### Calculated substitution energy and change in volume per atom for a set of silver-doped crystals

We report substitution energy and change in volume per atom of 6 silver-doped crystals, all computed with SevenNet-l3i5+D3(BJ) using SevenNet 0.13.0.

| crystal | crystal structure | defect | substitution energy (eV) | change in volume (%) |
|---|---|---|---|---|
| CdSnP2 | I-42d | Ag-doped, cell of 32 atoms | 0.88 | -0.753 |
| Cu2BrCl | P4_2cm | Ag-doped, cell of 32 atoms | 0.05 | 1.909 |
| KMgAs | Pmmn | Ag-doped, −3% biaxial strain in the (100) plane, cell of 24 atoms | 1.29 | -0.512 |
| CuInS2 | I-42d | Ag-doped, cell of 32 atoms | 0.38 | 1.945 |
| MgZnO2 | Pmc2_1 | Ag-doped, cell of 32 atoms | 6.30 | 1.934 |
| Cd3Hg3Te4Se2 | P3m1 | Ag-doped, cell of 36 atoms | 1.02 | -0.604 |

The change in volume per atom appears unrelated to the substitution energy within this set. Among these crystals, Ag-doped MgZnO2 shows the highest substitution energy and Ag-doped Cu2BrCl the lowest, with 6.30 eV and 0.05 eV.

Defect energies are for neutral defects, with atoms exchanged with the pure elements.